**Calculated maximum gap near the Fermi level and maximum atomic spin moment for point defects in crystals that contain oxygen**

We consider 11 point defects in crystals that contain oxygen. Their maximum gap near the Fermi level and maximum atomic spin moment were calculated with GPAW at the LDA level and are listed below. The crystal structures had been relaxed with PBE before these calculations.

| crystal | crystal structure | defect | max. gap near the Fermi level (eV) | max. spin moment of an atom (μB) |
|---|---|---|---|---|
| AlInO3 | R3c | F interstitial, cell of 41 atoms | 2.10 | 0.13 |
| CaGa4O7 | C2/c | Ga vacancy (site 1 of 2), cell of 23 atoms | 1.91 | 0.44 |
| SiO2 | C2 | 12.5% Al | 5.38 | 0.12 |
| AlGaO3 | R32 | Ga vacancy, cell of 39 atoms | 3.42 | 0.28 |
| Li6MoGeO8 | P2 | Li vacancy (site 5 of 6), cell of 31 atoms | 2.25 | 0.16 |
| MgBe3O4 | Cm | Be vacancy (site 1 of 3), cell of 31 atoms | 4.51 | 0.31 |
| BiSbO4 | C2/c | 25% Pb | 1.88 | 0.19 |
| Mg2B2O5 | P-1 | 10% N | 3.35 | 0.30 |
| NaLiNb2O6 | R3 | 25% Ti | 2.88 | 0.11 |
| AlGaIn2O6 | P-6m2 | In vacancy, cell of 29 atoms | 1.63 | 0.21 |
| LaTaO4 | P2_1/c | Ta vacancy, cell of 23 atoms | 2.45 | 0.26 |

Knowing the maximum gap near the Fermi level of a crystal in this table does not allow a reliable estimate of its maximum atomic spin moment. The Ga vacancy in CaGa4O7 and BiSbO4 with 25% Pb have nearly the same maximum gap near the Fermi level (1.91 eV and 1.88 eV) but clearly different maximum atomic spin moments: 0.44 μB and 0.19 μB.